Crystals that contain boron: densities

This log entry collects the densities of 11 crystals that contain boron, calculated at the PBE level in VASP. Mean atomic mass comes from the chemical formula, not from the calculations.

| crystal | density (g/cm³) | mean atomic mass (u) |
|---|---|---|
| Li3B (P6_3/mmc) | 1.1 | 7.9 |
| NaB5 (Immm) | 2.5 | 12.8 |
| Si3B5 (P-4m2) | 2.5 | 17.3 |
| Al3B2Sb (P6mm) | 2.8 | 37.4 |
| AlSi2B4 (I4/mmm) | 3.0 | 18.1 |
| Ca2PbB (P-6m2) | 4.3 | 74.5 |
| NbAl2B3 (Cmmm) | 4.6 | 29.9 |
| SrTlB6 (P4/mmm) | 5.0 | 44.6 |
| RuB2N3 (P3m1) | 6.0 | 27.5 |
| TiMoBC2 (I-4m2) | 6.4 | 35.7 |
| Hf3B2 (Pm-3m) | 10.6 | 111.4 |

As a rule, though with exceptions, the mean atomic mass is higher in crystals whose density is higher. Compared with Al3B2Sb, RuB2N3 has a higher density, 6.0 g/cm³ against 2.8 g/cm³, and nevertheless a lower mean atomic mass, 27.5 u against 37.4 u. Density of Al3B2Sb is below that of RuB2N3 in spite of heavier atoms, because each atom of Al3B2Sb occupies more volume, 21.8 Å³ versus 7.5 Å³. The highest density in the table belongs to Hf3B2 (10.6 g/cm³), the lowest density to Li3B (1.1 g/cm³).